### Computed values for crystals that contain oxygen: elastic constant C11 and bulk modulus

The table below lists the calculated elastic constant C11 and bulk modulus of 9 crystals that contain oxygen, obtained with PET-OMAD-S in UPET.

| crystal | structure | C11 (GPa) | bulk modulus (GPa) |
|---|---|---|---|
| LaCuO2 | R-3m | 147 | 115.0 |
| ZnO | zinc blende | 169 | 142.9 |
| LuVO4 | I4_1/amd | 195 | 111.4 |
| IrO2 | rutile | 322 | 286.6 |
| NbGeO4 | I-4m2 | 256 | 140.7 |
| Ba2NbAlO6 | Fm-3m | 257 | 164.2 |
| WMoO6 | P6/mmm | 357 | 170.8 |
| OsO3 | ReO3 type | 606 | 228.4 |
| CaCrO4 | I4_1/amd | 138 | 75.0 |

Looking down the table, the crystals with a higher bulk modulus mostly show a higher elastic constant C11 as well. Not every crystal follows this pattern. Compare LaCuO2 and LuVO4, whose bulk modulus values are 115.0 GPa and 111.4 GPa, respectively. Although the bulk modulus of LaCuO2 is higher, its elastic constant C11 (147 GPa) is lower than that of LuVO4 (195 GPa). The elastic constant C11 spans from 138 GPa for CaCrO4 up to 606 GPa for OsO3.